# Calculated elastic constant C33 and Young's modulus of crystals that contain gallium

The table lists the elastic constant C33 and Young's modulus of 11 crystals that contain gallium, calculated with PBE in GPAW 26.7.0.

```
crystal	C33 (GPa)	Young's modulus (GPa)
CaGa2Se4 (I-4)	16.5	26.9
GaSb (wurtzite)	102.0	70.2
Ga2Co (P4/mmm)	234.2	144.0
Ga2CdSe4 (I-4)	48.4	46.9
Al2GaAsP2 (I-4m2)	117.5	112.5
YGaN2 (P-4m2)	166.1	96.8
GaAlAs2 (R3m)	132.3	99.1
GaP (wurtzite)	172.1	120.4
Ga2InAs3 (P6_3mc)	124.3	80.3
AlGa2As3 (I-4m2)	101.1	98.9
LiGaS2 (I-42d)	63.5	56.2
```

Where the elastic constant C33 is higher, the Young's modulus is mostly higher too. YGaN2 and Al2GaAsP2 depart from this. YGaN2 has the higher elastic constant C33 (166.1 GPa against 117.5 GPa), yet its Young's modulus is lower (96.8 GPa against 112.5 GPa). No crystal in the table exceeds the Young's modulus of Ga2Co, which is 144.0 GPa. None falls below that of CaGa2Se4, which is 26.9 GPa.